## Minimum direct gap, ionisation energy and mean nearest-neighbour distance of films that contain lead: calculated values

I calculated the minimum direct gap, ionisation energy and mean nearest-neighbour distance of 7 films that contain lead with PBE, using the unnamed code, and the values are collected below.

```
crystal          crystal structure    film  minimum direct gap (eV)  ionisation energy (eV)  mean nearest-neighbour distance (Å)
CdPbSeS(11-20)                 R3m  10.6 Å                      1.9                     5.2                                2.595
ZnCu2PbS4(100)                 I-4   5.5 Å                      0.9                     5.0                                2.294
SnPbSe2(11-20)                R-3m   8.7 Å                      1.0                     4.6                                2.816
Pb2SeS(110)                   P4mm  18.4 Å                      1.0                     4.5                                2.837
SnPb4S5(100)                I4/mmm   4.2 Å                      1.7                     4.8                                2.714
Pb6Te2SeS3(100)               C2/m  19.8 Å                      0.5                     4.6                                2.936
CdPbTeS(11-20)                 R3m   4.3 Å                      2.3                     5.3                                2.613
```

As a tendency, the crystals whose ionisation energy is higher have a smaller mean nearest-neighbour distance. An exception to this tendency: CdPbTeS(11-20) has an ionisation energy of 5.3 eV, above the 5.0 eV of ZnCu2PbS4(100), but its mean nearest-neighbour distance (2.613 Å) is larger than that of ZnCu2PbS4(100) (2.294 Å). The highest ionisation energy I found is that of CdPbTeS(11-20) (5.3 eV). The lowest ionisation energy is that of Pb2SeS(110) (4.5 eV).